The volume per atom, density and formation energy of 7 crystals of space group P3m1 that contain phosphorus were calculated with UPET at the PET-OMAD-S level and are collected in the table. Unlike the other columns, the mean atomic mass comes straight from the formula rather than from the calculations.

| crystal | volume per atom (Å³) | density (g/cm³) | formation energy (eV/atom) | mean atomic mass (u) |
|---|---|---|---|---|
| In6Sb4AsP | 31.905 | 5.560 | -0.083 | 106.82 |
| GaIn2SbP2 | 26.367 | 5.070 | -0.108 | 80.51 |
| AlGaAsP | 21.520 | 3.908 | -0.427 | 50.65 |
| Al3AsP2 | 21.242 | 2.838 | -0.517 | 36.30 |
| AlIn3PN3 | 16.195 | 5.696 | -0.187 | 55.55 |
| AlBP2 | 15.728 | 2.632 | -0.209 | 24.93 |
| Ga6PN5 | 12.567 | 5.718 | -0.454 | 43.28 |

At the top end, In6Sb4AsP reaches a formation energy of -0.083 eV/atom, and at the bottom end Al3AsP2 has -0.517 eV/atom. On the whole, the mean atomic mass is higher where the formation energy is higher. Compare AlBP2 and Ga6PN5: -0.209 eV/atom against -0.454 eV/atom for the formation energy, but 24.93 u against 43.28 u for the mean atomic mass, so the mean atomic mass of AlBP2 is lower despite its higher formation energy. The mean formation energy is -0.126 eV/atom for the 3 crystals that contain indium and -0.402 eV/atom for the others.